Crystals of the WC type, calculated maximum atomic spin moment, density of states near the Fermi level and Fermi velocity

For 7 crystals of the WC type, the maximum atomic spin moment, density of states near the Fermi level and Fermi velocity below were calculated with r2SCAN using VASP 6.6.1. Structures had been relaxed with PBEsol before these calculations. Mean atomic masses follow from the formulas, not from the calculations.

```
crystal,max. spin moment of an atom (μB),mean atomic mass (u),DOS within 0.2 eV of the Fermi level (states/eV per atom),mean Fermi velocity (×10⁵ m/s)
HfV,1.51,114.7,1.174,2.45
NiPt,0.89,126.9,1.194,3.06
MnCo,2.44,56.9,1.276,3.21
CoPd,2.08,82.7,0.892,3.70
CoPt,2.08,127.0,0.862,4.21
CoRh,2.08,80.9,0.773,4.70
CoAg,1.96,83.4,0.476,5.70
```

A higher density of states near the Fermi level tends to go with a lower Fermi velocity. MnCo and HfV run against the tendency. MnCo has the higher density of states near the Fermi level, 1.276 states/eV per atom against 1.174 states/eV per atom, yet the higher Fermi velocity, 3.21 ×10⁵ m/s against 2.45 ×10⁵ m/s. The highest Fermi velocity belongs to CoAg (5.70 ×10⁵ m/s), the lowest Fermi velocity to HfV (2.45 ×10⁵ m/s).